Values of volume per atom and density for crystals of space group P4/mmm

We calculated volume per atom and density for 16 crystals of space group P4/mmm. The method was r2SCAN and the program was the unnamed code. The results are collected in the table below. Unlike the other columns, the mean atomic mass was not computed. It is simply read off from the formula.

| crystal | mean atomic mass (u) | volume per atom (Å³) | density (g/cm³) |
|---|---|---|---|
| Li4SO | 12.64 | 11.5 | 1.822 |
| Cs2ICl | 107.04 | 52.2 | 3.408 |
| Sr3Ti2RuO9 | 40.24 | 12.0 | 5.568 |
| ZrTi3N4 | 36.36 | 10.2 | 5.893 |
| ZrGeN2 | 47.97 | 12.1 | 6.601 |
| Al4Ni3Rh | 48.36 | 12.2 | 6.603 |
| ZnGa | 67.55 | 16.5 | 6.790 |
| LuAl2InO6 | 43.97 | 9.8 | 7.463 |
| TiRu2Ge | 80.66 | 14.0 | 9.594 |
| ZrHf3O8 | 62.89 | 10.8 | 9.638 |
| TaNb2Mo3 | 109.10 | 16.7 | 10.878 |
| Ta3Co2Cu | 120.71 | 14.1 | 14.169 |
| Ta3Mo | 159.70 | 17.3 | 15.302 |
| TiIr2W | 154.04 | 14.9 | 17.174 |
| Ta5RuW4 | 174.12 | 16.6 | 17.435 |
| Pt3Ru | 171.58 | 14.8 | 19.210 |

Most crystals with a higher mean atomic mass also have a larger volume per atom. This is a tendency, not a strict rule. The tendency does not hold everywhere. Take Pt3Ru and Cs2ICl. The mean atomic mass of Pt3Ru is 171.58 u and that of Cs2ICl is 107.04 u, so Pt3Ru has the higher mean atomic mass. Even so, the volume per atom of Pt3Ru is smaller than that of Cs2ICl, 14.8 Å³ compared with 52.2 Å³. For the volume per atom, the two ends of the range are Cs2ICl and LuAl2InO6. Cs2ICl sits at the top with 52.2 Å³, and LuAl2InO6 sits at the bottom with 9.8 Å³.